Computed distance to the site's neighbours and change in volume per atom for point defects in crystals that contain arsenic

The following 14 point defects in crystals that contain arsenic are shown with distance to the site's neighbours and change in volume per atom. The calculations used PBEsol and were run in VASP 6.6.1.

| crystal | crystal structure | defect | mean distance to neighbours (Å) | change in volume (%) |
|---|---|---|---|---|
| Al3Sb2As | P3m1 | Hg-doped, cell of 24 atoms | 2.7149 | 0.8 |
| TaAs2 | C2/m | 4.17% Ge | 2.6724 | 0.0 |
| Ga2In3Sb3As2 | Cm | Se-doped, cell of 30 atoms | 2.6722 | 1.1 |
| AlGa2SbAs2 | P3m1 | Se-doped, cell of 24 atoms | 2.5911 | 1.3 |
| AlGaSbAs | Pmm2 | 25% Se | 2.5875 | -1.3 |
| Al5SbAs4 | R3m | Ge-doped, cell of 40 atoms | 2.5862 | 0.4 |
| Hg2AsI | R3m | Ge-doped, cell of 28 atoms | 2.5629 | 0.0 |
| Al2AsP | Cm | 8.33% Cd | 2.5608 | 1.4 |
| TaNb3As2P2 | Cm | 16.7% S | 2.5249 | -0.2 |
| Mg2AsI | P3m1 | Au-doped, −0.75% biaxial strain in the (0001) plane, cell of 36 atoms | 2.5233 | -0.1 |
| Al4SbAs3 | Cm | Si-doped, +1.2% biaxial strain in the (10-10) plane, cell of 32 atoms | 2.5156 | -0.2 |
| CdGeAs2 | I-42d | 25% Ga | 2.4941 | -0.7 |
| In4Sb3As | P3m1 | Ru-doped, cell of 32 atoms | 2.4861 | -1.6 |
| Nb4AsP3 | C2 | 8.33% O | 2.4595 | -1.5 |

Most pairs of crystals follow one pattern. The one with the larger change in volume per atom also has the larger distance to the site's neighbours. This does not hold for Al2AsP with 8.33% Cd and TaAs2 with 4.17% Ge. Al2AsP with 8.33% Cd has the larger change in volume per atom of the two, 1.4 % against 0.0 %. Its distance to the site's neighbours of 2.5608 Å is smaller than the 2.6724 Å of TaAs2 with 4.17% Ge. The change in volume per atom ranges from -1.6 % for Ru-doped In4Sb3As to 1.4 % for Al2AsP with 8.33% Cd.